## Computed maximum shift of a host atom, defect formation energy and outward shift of the neighbours for point defects in crystals that contain zinc

Using PET-OMat-S as implemented in UPET 0.3.1, we computed the maximum shift of a host atom, defect formation energy and outward shift of the neighbours of 11 point defects in crystals that contain zinc. The table below summarizes these values.

| crystal | crystal structure | defect | max. shift of a host atom (Å) | defect formation energy (eV) | mean outward shift of neighbours (Å) |
|---|---|---|---|---|---|
| Zn2TeSe | P-4m2 | Se-on-Te antisite, cell of 32 atoms | 0.13 | -0.5 | -0.131 |
| MgZnCd2TeS3 | Pm | Cd-on-Zn antisite, cell of 32 atoms | 0.18 | 0.4 | 0.164 |
| ZnCuSe2 | R3m | Se-on-Cu antisite, cell of 28 atoms | 0.22 | 0.7 | 0.214 |
| BaZnAsF | P4/nmm | Zn vacancy, cell of 31 atoms | 0.16 | 1.8 | 0.028 |
| ZnIr2Si2 | P-3m1 | Si vacancy, cell of 29 atoms | 0.86 | 1.9 | 0.286 |
| ZnGeP2 | P-4m2 | Zn vacancy, cell of 31 atoms | 0.26 | 2.6 | -0.237 |
| Cu2ZnSnS4 | I-4 | Sn vacancy, cell of 31 atoms | 0.14 | 3.1 | -0.041 |
| MgZnSe2 | R3m | Zn vacancy, cell of 27 atoms | 0.15 | 3.6 | 0.020 |
| ZnCdCu2F8 | Cccm | Cu vacancy (site 2 of 2), cell of 23 atoms | 0.30 | 3.9 | 0.267 |
| MgZn5O6 | Cm | Zn vacancy (site 4 of 5), cell of 23 atoms | 0.19 | 5.5 | 0.174 |
| Mg2ZnO3 | Pmmm | Mg vacancy (site 1 of 3), cell of 47 atoms | 0.15 | 7.2 | 0.136 |

The values of the outward shift of the neighbours span from -0.237 Å, found for the Zn vacancy in ZnGeP2, to 0.286 Å, found for the Si vacancy in ZnIr2Si2. There is a broad tendency for the outward shift of the neighbours to be larger in crystals whose maximum shift of a host atom is larger. An exception is the Zn vacancy in ZnGeP2: its maximum shift of a host atom is larger than that of the Mg vacancy in Mg2ZnO3 (0.26 Å against 0.15 Å), yet its outward shift of the neighbours is smaller (-0.237 Å against 0.136 Å). The defect energies are for neutral defects, where atoms are exchanged with the pure elements.